# Computed work function and net spin moment per atom for films with (111) faces that contain nickel

The work function and net spin moment per atom in this table came from PBEsol calculations run in SIESTA, one for each of the 10 films with (111) faces that contain nickel.

| crystal | crystal structure | film | work function (eV) | net moment per atom (μB) |
|---|---|---|---|---|
| Fe3Ni(111) | Cu3Au type | 8.0 Å | 4.8 | 2.14 |
| Ni(111) | fcc | 18.0 Å | 4.9 | 0.65 |
| CoNi6Cu(111) | – | 8 Å, Co at the surface | 4.9 | 0.68 |
| Ni2Pd3(111) | – | 11 Å, Ni at the surface | 4.5 | 0.53 |
| FeNi3(111) | Cu3Au type | 6.0 Å | 4.9 | 1.26 |
| Ni6CuAg(111) | – | 8 Å, Ag at the surface | 5.0 | 0.39 |
| Ni6CuPt(111) | – | 8 Å, Pt at the surface | 5.2 | 0.45 |
| V2Ni3Si4(111) | – | 9 Å, V at the surface | 3.3 | 0.30 |
| MnNi3(111) | Cu3Au type | 4.0 Å | 4.6 | 1.38 |
| Ni3Cu(111) | – | 8 Å, Cu at the surface | 5.0 | 0.39 |

Here work function did not follow net spin moment per atom in either direction in any clear way. Fe3Ni(111) stood out with the largest net spin moment per atom of the set, 2.14 μB, and V2Ni3Si4(111) with the smallest net spin moment per atom, 0.30 μB.